### Crystals that contain aluminium: elastic constant C33, mean nearest-neighbour distance and maximum zone-centre phonon frequency without LO shift

The table holds calculated elastic constant C33, mean nearest-neighbour distance and maximum zone-centre phonon frequency without LO shift. It covers 10 crystals that contain aluminium. The method is MACE-MPA-0, and the program is MACE.

```
crystal	C33 (GPa)	mean nearest-neighbour distance (Å)	max. phonon at Γ, no LO shift (cm⁻¹)
AlCoRuGe (P4mm)	367.51	2.524	330.76
AlInCO (P6_3mc)	305.22	2.008	661.33
SrHfAl2O6 (P-3m1)	302.07	1.930	926.81
TiNbAl2Co8 (R3m)	295.64	2.459	354.71
ScAl2GaN4 (P3m1)	270.73	1.941	778.79
Al2CoNi2 (I4/mmm)	212.81	2.448	310.39
TiAlRu (I4mm)	197.95	2.613	307.23
Al4GaAs4P (R3m)	151.04	2.449	409.14
Al2Ga2Sb3As (P-4m2)	75.13	2.623	297.73
Cr2AlSbSe6 (R3)	73.71	2.581	258.29
```

The maximum zone-centre phonon frequency without LO shift ranges from 258.29 cm⁻¹ for Cr2AlSbSe6 to 926.81 cm⁻¹ for SrHfAl2O6. Where the maximum zone-centre phonon frequency without LO shift is higher, the mean nearest-neighbour distance is usually smaller. TiNbAl2Co8 and Al2CoNi2 run against this tendency. The maximum zone-centre phonon frequency without LO shift of TiNbAl2Co8 is higher, at 354.71 cm⁻¹ against 310.39 cm⁻¹. Yet its mean nearest-neighbour distance is larger, at 2.459 Å against 2.448 Å.

These calculations do not show whether each crystal can be made. Some of them exist only on paper.